## Films with (110) faces: electron affinity and minimum direct gap

Listed below are 17 films with (110) faces together with their electron affinity and minimum direct gap. All values were obtained from WC calculations performed in GPAW. Structural relaxation was carried out separately, with PBE, before the properties were computed.

| crystal | crystal structure | film | electron affinity (eV) | minimum direct gap (eV) |
|---|---|---|---|---|
| K2BrCl(110) | P4/mmm | 13.1 Å | 1.51 | 4.60 |
| ZrHfO4(110) | I4_1/a | 7.2 Å | 2.42 | 3.63 |
| CaSO4(110) | F-43m | 9.1 Å | 2.44 | 4.20 |
| PbS(110) | rock salt | 4.2 Å | 2.99 | 1.89 |
| ZnTe(110) | zinc blende | 6.5 Å | 3.54 | 1.82 |
| GaAs(110) | zinc blende | 8.2 Å | 3.85 | 1.20 |
| Al2Ga3N5(110) | – | 8 Å, Al at the surface | 3.93 | 1.89 |
| GaP(110) | zinc blende | 11.7 Å | 4.14 | 1.77 |
| InSb(110) | zinc blende | 14.1 Å | 4.17 | 0.38 |
| ZnSe2(110) | Pa-3 | 4.5 Å | 4.22 | 1.16 |
| GaN(110) | zinc blende | 8.0 Å | 4.36 | 1.56 |
| InAs(110) | zinc blende | 17.5 Å | 4.45 | 0.32 |
| CdSe(110) | zinc blende | 11.0 Å | 4.55 | 1.17 |
| SnS2(110) | Fd-3m | 5.3 Å | 4.86 | 1.19 |
| SiO2(110) | C222_1 | 13.2 Å | 4.90 | 1.63 |
| BP(110) | zinc blende | 9.6 Å | 4.92 | 1.48 |
| Ga3B2N5(110) | – | 8 Å, B at the surface | 5.07 | 1.39 |

Ga3B2N5(110) shows the largest electron affinity in the set, 5.07 eV, while K2BrCl(110) shows the smallest, 1.51 eV. The minimum direct gap and the electron affinity broadly move in opposite directions: where the minimum direct gap is larger, the electron affinity is usually smaller. SiO2(110) and InSb(110) run against the tendency: with a minimum direct gap of 1.63 eV against 0.38 eV, SiO2(110) has the larger minimum direct gap, whereas its electron affinity, 4.90 eV against 4.17 eV, is larger. A second departure from the tendency appears in the comparison of BP(110) with ZnSe2(110). Here BP(110) has the larger minimum direct gap (1.48 eV versus 1.16 eV), whereas its electron affinity, 4.92 eV, is larger than the 4.22 eV computed for ZnSe2(110).